The table below lists the distance to the site's neighbours, maximum gap near the Fermi level and change in volume per atom of 13 point defects in crystals that contain nickel, as calculated with PBEsol in Quantum ESPRESSO.

\begin{tabular}{lrrrrr}
\hline
crystal & crystal structure & defect & mean distance to neighbours (Å) & max. gap near the Fermi level (eV) & change in volume (\%) \\
\hline
CsRbNiF6 & F-43m & K-doped, cell of 36 atoms & 3.05 & 1.756 & -0.7 \\
AlNiF5 & Immm & Si-doped, cell of 28 atoms & 1.69 & 1.754 & 0.9 \\
Cs2NiO2 & I4/mmm & Pt-doped, cell of 25 atoms & 1.84 & 0.988 & 1.1 \\
NiCO3 & R-3c & Cu-doped, cell of 40 atoms & 2.09 & 0.822 & 0.5 \\
TiNiSi & half-Heusler & 25\% Co & 2.37 & 0.710 & 0.2 \\
TiNiO3 & R-3 & 12.5\% Fe & 2.04 & 0.661 & 0.5 \\
Ni2SiO4 & spinel & Ge-doped, cell of 28 atoms & 1.79 & 0.490 & 1.7 \\
Ti2AlNi2Sb & R3m & Y-doped, cell of 24 atoms & 2.83 & 0.442 & 3.2 \\
Sr2NiWO6 & I4/m & 16.7\% N & 1.84 & 0.372 & -3.0 \\
ZrNiSn & half-Heusler & 25\% Cu & 2.66 & 0.338 & 1.1 \\
YNbNi2Sn2 & R3m & Ca-doped, cell of 24 atoms & 2.97 & 0.314 & 0.5 \\
Sr2NiMoO6 & I4/m & Fe-doped, cell of 40 atoms & 2.01 & 0.240 & 0.6 \\
Sc2Ni2BiSb & R3m & 25\% Se & 2.58 & 0.236 & -1.3 \\
\hline
\end{tabular}

In this table, the distance to the site's neighbours and the maximum gap near the Fermi level show no clear relation to each other. The maximum gap near the Fermi level ranges from 0.236 eV for Sc2Ni2BiSb with 25% Se to 1.756 eV for K-doped CsRbNiF6.